For 12 films with (100) faces that contain tungsten we calculated density of states near the Fermi level and work function with LDA, using GPAW 26.7.0, and collected the results in the table.

```
crystal,crystal structure,film,DOS within 0.2 eV of the Fermi level (states/eV per atom),work function (eV)
WMoSi4(100),C2/m,15.6 Å,0.31,4.6
W4P3C(100),–,"11 Å, C at the surface",0.38,5.3
TaW3Si3Ge2(100),–,"12 Å, Ta at the surface",0.38,3.8
VW3Si3Ge2(100),–,"12 Å, V at the surface",0.48,4.1
WP(100),–,"11 Å, P at the surface",0.48,5.1
WO2(100),rutile,4.9 Å,0.52,6.5
PtW3Si3Ge2(100),–,"12 Å, Pt at the surface",0.56,4.9
W4P3N(100),–,"11 Å, N at the surface",0.62,5.0
Nb2W3Mo2(100),C2/m,14.8 Å,0.71,4.1
WMo(100),Cmmm,9.4 Å,0.99,4.4
Nb2NiW3(100),–,"10 Å, Ni at the surface",1.05,4.2
NbW(100),Cmmm,11.2 Å,1.17,4.2
```

We see no clear relation between the work function and the density of states near the Fermi level here. A mean density of states near the Fermi level of 0.98 states/eV per atom holds for the 3 crystals that contain niobium, compared with 0.52 states/eV per atom for the others.